Calculated densities of crystals of three elements

The calculations used HSE12s as implemented in the unnamed plane-wave code. They were carried out for 9 crystals of three elements. The table gives the resulting densities. The mean atomic mass is not a result of the calculations. It follows from the formula.

```
crystal             mean atomic mass (u)  density (g/cm³)
SrTaO3 (I4/mcm)                       63             8.16
ScIn3C3 (P6_3/mmc)                    61             6.62
AlInPt6 (P4/mmm)                     164            17.86
AlInAu6 (P4/mmm)                     165            15.54
AlInIr6 (P4/mmm)                     162            18.55
SrPbO3 (I4/mcm)                       69             7.95
ScGa3C3 (P6_3/mmc)                    41             5.74
SrRuO3 (I4/mcm)                       47             6.67
Si4Ge3C (P-43m)                       43             3.96
```

The table shows a tendency. A higher mean atomic mass usually comes with a higher density. AlInAu6 and AlInIr6 go against this tendency. AlInAu6 has the higher mean atomic mass, 165 u against 162 u. Yet its density is lower, 15.54 g/cm³ against 18.55 g/cm³. AlInAu6 has the heavier atoms of the two. It is nevertheless the less dense one. Its atoms take up more room: 17.7 Å³ against 14.5 Å³ for AlInIr6. Density is mean atomic mass over volume per atom. The larger volume therefore explains the difference. Sorted by density, the table starts with Si4Ge3C at 3.96 g/cm³. It ends with AlInIr6 at 18.55 g/cm³.